The table lists the minimum direct gap, lattice parameter c and mean nearest-neighbour distance of 8 crystals of space group R32, calculated with r2SCAN in the unnamed code.

```
crystal,minimum direct gap (eV),c (Å),mean nearest-neighbour distance (Å)
CaZrAl2O6,4.266,12.55,1.93
SrZrAl2O6,3.997,12.79,1.96
BaHfAl2O6,3.823,13.14,1.99
BaZrAl2O6,3.551,13.15,2.00
ZrAl2PbO6,3.077,12.92,1.97
Sc2ZrPbO6,2.830,13.88,2.05
La2ZrPbO6,2.095,15.62,2.18
BaTiAl2O6,1.972,13.37,1.92
```

- La2ZrPbO6 has the largest lattice parameter c in the table, at 15.62 Å, and CaZrAl2O6 the smallest, at 12.55 Å.
- A larger lattice parameter c usually goes with a smaller minimum direct gap in this set.
- The trend fails for BaHfAl2O6 against ZrAl2PbO6: BaHfAl2O6 leads in lattice parameter c (13.14 Å against 12.92 Å), but its minimum direct gap is larger (3.823 eV against 3.077 eV).
- The lattice parameter c increases step by step along CaZrAl2O6 12.55 Å, SrZrAl2O6 12.79 Å, BaZrAl2O6 13.15 Å, where only one element moves down its group.